# Computed maximum atomic spin moments for a set of crystals that contain fluorine

This table contains 11 crystals that contain fluorine. Their maximum atomic spin moments were not taken from experiment but calculated with r2SCAN in VASP 6.6.1. Prior to these calculations, all structures were relaxed with PBE+U. No calculation is required for the mean atomic mass, which is fixed by the formula.

| crystal | max. spin moment of an atom (μB) | mean atomic mass (u) |
|---|---|---|
| Cs3Mn2O2F7 (C2/c) | 2.6 | 48 |
| MnHg2F6 (P4_2/mnm) | 4.6 | 63 |
| RbVMnF6 (Imma) | 4.6 | 34 |
| KMnAlF6 (Imma) | 4.6 | 26 |
| LiInNiF6 (P-31c) | 1.8 | 33 |
| ZrFeAgF7 (Cmcm) | 3.7 | 39 |
| Rb3Mg2NiF9 (P6_3/mmc) | 1.8 | 36 |
| K2NaCr3F12 (R-3m) | 2.9 | 27 |
| FeCu3Ag4F12 (P-1) | 4.2 | 45 |
| Cd2Fe2OF6 (Fd-3m) | 3.7 | 42 |
| SrFeAgF6 (P-31c) | 4.3 | 41 |

The maximum atomic spin moment and the mean atomic mass appear to be unrelated for the crystals listed here.